Density and minimum direct gap of crystals that contain gallium

VASP calculations with r2SCAN+rVV10 gave the density and minimum direct gap of the 16 crystals that contain gallium tabulated below. Unlike the other columns, the mean atomic mass comes from the formula alone.

```json
[
  {"crystal": "Al2GaSbAs2", "structure": "P3m1", "mean atomic mass (u)": 65.9, "density (g/cm³)": 4.41, "minimum direct gap (eV)": 0.3},
  {"crystal": "Ga2InAs3", "structure": "P3m1", "mean atomic mass (u)": 79.8, "density (g/cm³)": 5.44, "minimum direct gap (eV)": 0.3},
  {"crystal": "Ga2SbAs", "structure": "Pmn2_1", "mean atomic mass (u)": 84.0, "density (g/cm³)": 5.49, "minimum direct gap (eV)": 0.4},
  {"crystal": "GaInN2", "structure": "P3m1", "mean atomic mass (u)": 53.1, "density (g/cm³)": 6.58, "minimum direct gap (eV)": 0.6},
  {"crystal": "Ga2TeSe", "structure": "R3m", "mean atomic mass (u)": 86.5, "density (g/cm³)": 5.22, "minimum direct gap (eV)": 0.9},
  {"crystal": "GaAs", "structure": "zinc blende", "mean atomic mass (u)": 72.3, "density (g/cm³)": 5.33, "minimum direct gap (eV)": 1.0},
  {"crystal": "Ga4TeSe2S", "structure": "P3m1", "mean atomic mass (u)": 74.6, "density (g/cm³)": 4.91, "minimum direct gap (eV)": 1.0},
  {"crystal": "GaTe", "structure": "P6_3/mmc", "mean atomic mass (u)": 98.7, "density (g/cm³)": 5.39, "minimum direct gap (eV)": 1.1},
  {"crystal": "VGaC2", "structure": "P6_3mc", "mean atomic mass (u)": 36.2, "density (g/cm³)": 5.05, "minimum direct gap (eV)": 1.1},
  {"crystal": "GaInN2", "structure": "R-3m", "mean atomic mass (u)": 53.1, "density (g/cm³)": 8.05, "minimum direct gap (eV)": 1.2},
  {"crystal": "YGaN2", "structure": "P3m1", "mean atomic mass (u)": 46.7, "density (g/cm³)": 5.25, "minimum direct gap (eV)": 1.4},
  {"crystal": "Ga2AsP", "structure": "Pmn2_1", "mean atomic mass (u)": 61.3, "density (g/cm³)": 4.79, "minimum direct gap (eV)": 1.6},
  {"crystal": "Ga2SeS", "structure": "P-6m2", "mean atomic mass (u)": 62.6, "density (g/cm³)": 4.50, "minimum direct gap (eV)": 1.6},
  {"crystal": "Ga2CS", "structure": "R3m", "mean atomic mass (u)": 45.9, "density (g/cm³)": 4.79, "minimum direct gap (eV)": 1.7},
  {"crystal": "GaBAsN", "structure": "Amm2", "mean atomic mass (u)": 42.4, "density (g/cm³)": 4.30, "minimum direct gap (eV)": 1.9},
  {"crystal": "GaAlN2", "structure": "P3m1", "mean atomic mass (u)": 31.2, "density (g/cm³)": 4.77, "minimum direct gap (eV)": 3.4}
]
```

As a rule, the minimum direct gap is smaller where the mean atomic mass is higher. Against this, GaTe has a higher mean atomic mass than Al2GaSbAs2 (98.7 u against 65.9 u) but a larger minimum direct gap (1.1 eV against 0.3 eV). Averaged over the 5 crystals that contain nitrogen, the minimum direct gap is 1.7 eV. Over the others it is 1.0 eV.

Whether each of these crystals can be made is not settled by such calculations, and some are known only on paper.